The c-axis Drude plasma energy, c-axis product of resistivity and mean free path and Fermi velocity in this table were calculated for 11 crystals that contain zirconium with PBEsol. The calculations were run in Quantum ESPRESSO.

```
crystal           c-axis Drude plasma energy (eV)  c-axis product of resistivity and mean free path (×10⁻¹⁶ Ω m²)  mean Fermi velocity (×10⁵ m/s)
ZrAg (P4/nmm)                               4.364                                                          15.458                           4.956
Zr2Ag (I4/mmm)                              4.480                                                          12.654                           4.168
ZrTi (P-3m1)                                2.732                                                          20.467                           2.485
Zr2TiIn (P4/mmm)                            3.938                                                          16.025                           2.939
ZrHfCN (R3m)                                6.556                                                          10.418                           8.512
ZrVC2 (R-3m)                                5.136                                                           8.681                           4.094
Zr2CN (P4/mmm)                              6.380                                                          10.552                           8.026
ZrCu (P4/nmm)                               4.517                                                          13.388                           4.969
ZrNbC2 (R-3m)                               5.864                                                           9.774                           6.338
ZrHfCN (P4/mmm)                             6.531                                                          10.500                           8.567
ZrNbSi (P3m1)                               3.498                                                          19.399                           4.404
```

Taken as a whole, the table shows a tendency for the Fermi velocity to be higher in crystals whose c-axis Drude plasma energy is higher. ZrVC2 goes against this trend. Its c-axis Drude plasma energy is higher than that of ZrAg, 5.136 eV against 4.364 eV. Yet its Fermi velocity is lower, 4.094 ×10⁵ m/s against 4.956 ×10⁵ m/s.